**Computed minimum direct gap and surface energy of selected films with (110) faces**

We report calculated minimum direct gap and surface energy for 11 films with (110) faces. Calculations used PBEsol+D3 in SIESTA.

| crystal | crystal structure | film | minimum direct gap (eV) | surface energy (J/m²) |
|---|---|---|---|---|
| ZnO(110) | zinc blende | 9.7 Å | 1.4 | 1.597 |
| Zn2CdO3(110) | Cmc2_1 | 10.1 Å | 0.9 | 1.434 |
| In2Ge2O7(110) | C2/m | 5.3 Å | 1.6 | 1.252 |
| AlAs(110) | zinc blende | 22.3 Å | 1.5 | 1.010 |
| ZnS(110) | zinc blende | 9.6 Å | 2.7 | 0.842 |
| ZnF2(110) | rutile | 6.8 Å | 3.7 | 0.776 |
| GaCuSe2(110) | I-42d | 4.0 Å | 2.0 | 0.630 |
| CdTe(110) | zinc blende | 13.8 Å | 1.4 | 0.416 |
| RbCl(110) | CsCl type | 11.0 Å | 4.7 | 0.394 |
| Sn2IF3(110) | Cmcm | 8.1 Å | 2.8 | 0.333 |
| RbI(110) | CsCl type | 15.4 Å | 3.3 | 0.275 |

The surface energy ranges from 0.275 J/m² for RbI(110) to 1.597 J/m² for ZnO(110). Crystals with a larger minimum direct gap tend to have a lower surface energy. ZnS(110) deviates from this trend: its minimum direct gap (2.7 eV) exceeds that of CdTe(110) (1.4 eV), yet its surface energy (0.842 J/m²) is higher than that of CdTe(110) (0.416 J/m²). Mean surface energy: 1.428 J/m² for the 3 crystals that contain oxygen, 0.585 J/m² for the rest.